## Density and mean nearest-neighbour distance of crystals of two elements

For each of 15 crystals of two elements, the table shows the density and mean nearest-neighbour distance. These are calculated values (r2SCAN, VASP).

| crystal | structure | density (g/cm³) | mean nearest-neighbour distance (Å) |
|---|---|---|---|
| TiW | P4/mmm | 11.659 | 2.67 |
| Al5Pt | P4/mmm | 5.910 | 2.75 |
| Ni3Sn | Pmmn | 9.733 | 2.53 |
| Re3P | I-42m | 17.531 | 2.42 |
| TaBe12 | I4/mmm | 4.283 | 2.16 |
| BaS3 | P-42_1m | 3.858 | 2.36 |
| Ba3Si4 | P4_2/mnm | 3.974 | 2.83 |
| TaTe4 | P4/mcc | 7.578 | 2.89 |
| GeSn | Pmna | 5.537 | 2.57 |
| Ba3P | P6_3/mcm | 3.129 | 3.14 |
| Nb2W3 | Fmmm | 14.735 | 2.75 |
| Si5Ge | P31m | 2.879 | 2.36 |
| Ni4N | Pm-3m | 8.180 | 2.00 |
| HfTi3 | P6_3/mmc | 7.204 | 2.92 |
| Al2O3 | Cmcm | 4.156 | 1.86 |

In this set, the mean nearest-neighbour distance and the density seem to vary independently of each other. The highest density belongs to Re3P (17.531 g/cm³), the lowest density to Si5Ge (2.879 g/cm³).